### Films that contain sodium and their ionisation energy and minimum direct gap

We calculated the ionisation energy and minimum direct gap of 17 films that contain sodium with HSE06 in VASP. The results are collected in the table below. Before these calculations, the structures had been relaxed with PBEsol, which is a different method.

```
crystal,crystal structure,film,ionisation energy (eV),minimum direct gap (eV)
K2NaF3(110),–,"11 Å, Na at the surface",7.803,6.49
KNa2Cl3(010),Immm,11.8 Å,7.401,6.23
Na2AgCl3(001),–,"8 Å, Na at the surface",5.667,5.17
NaBr(110),rock salt,4.2 Å,7.039,5.03
NaI(110),rock salt,4.5 Å,6.511,4.43
NaTaO3(001),Pnma,10.9 Å,7.433,4.41
Na2YBiS4(11-20),–,"8 Å, Y at the surface",5.501,3.57
KNaLi2Te2(110),Pmma,4.6 Å,4.472,2.81
NaS(11-20),P6_3/mmc,8.9 Å,4.605,2.57
NaLi9O5(311),–,"14 Å, Na at the surface",3.478,2.52
KNaZn2P2(11-20),–,"8 Å, Na at the surface",5.085,2.27
NaBiS2(11-20),R-3m,16.1 Å,5.267,2.23
NaLi5P2(11-20),P3m1,8.6 Å,3.920,1.67
NaSnN(11-20),P6_3mc,6.6 Å,3.787,1.36
Na2Mg2SbAs(110),Pmma,6.7 Å,4.605,1.21
Na3Sb(0001),P6_3/mmc,14.2 Å,3.168,1.13
Na3Li2Zn5Sb5(100),–,"11 Å, Li at the surface",4.490,0.77
```

When the crystals are compared by ionisation energy, those with a higher ionisation energy mostly also have a larger minimum direct gap. The tendency does not hold for Na2Mg2SbAs(110) and NaLi9O5(311). For Na2Mg2SbAs(110), the ionisation energy is 4.605 eV and the minimum direct gap is 1.21 eV. For NaLi9O5(311), they are 3.478 eV and 2.52 eV. So Na2Mg2SbAs(110) has the higher ionisation energy but the smaller minimum direct gap. A further exception is NaBiS2(11-20) compared with KNaLi2Te2(110). The ionisation energy of NaBiS2(11-20) is higher (5.267 eV versus 4.472 eV), while its minimum direct gap is smaller (2.23 eV versus 2.81 eV).